Using VASP with PBEsol, we calculated the longitudinal speed of sound, Poisson's ratio and Young's modulus of 12 crystals of space group Cmmm, and the results are collected in the table. Mean atomic mass is not a calculated result but follows from the chemical formula.

```
crystal	longitudinal speed of sound (km/s)	Poisson's ratio	mean atomic mass (u)	Young's modulus (GPa)
ScPO4	9.88	0.2641	23.3	321
MgZnO2	6.38	0.3755	30.4	91
ScAsO4	8.41	0.2748	30.6	268
Sc4AlInN6	8.97	0.2163	33.8	362
NbMnO4	6.81	0.2738	35.3	194
Sc3InN4	8.39	0.2268	38.2	335
ScSbO4	7.60	0.2869	38.5	238
Y3InN4	6.88	0.2427	54.7	261
HfSnO4	6.45	0.2986	60.2	252
NbW2MoSi8	7.44	0.1927	65.1	399
Hf3MoN4	6.38	0.2533	85.9	436
TaNb	4.55	0.3746	136.9	147
```

Crystals with a higher Poisson's ratio mostly have a lower Young's modulus, though there are exceptions. ScPO4 and Y3InN4 run against this tendency: ScPO4 has the higher Poisson's ratio of the two (0.2641 against 0.2427), yet its Young's modulus is higher (321 GPa against 261 GPa). Along the series ScPO4 321 GPa, ScAsO4 268 GPa, ScSbO4 238 GPa, only one element changes, moving down its group, and the Young's modulus falls at each step. The 4 crystals that contain nitrogen have a mean Young's modulus of 348 GPa, the others one of 239 GPa. Values of Young's modulus range from 91 GPa for MgZnO2 up to 436 GPa for Hf3MoN4.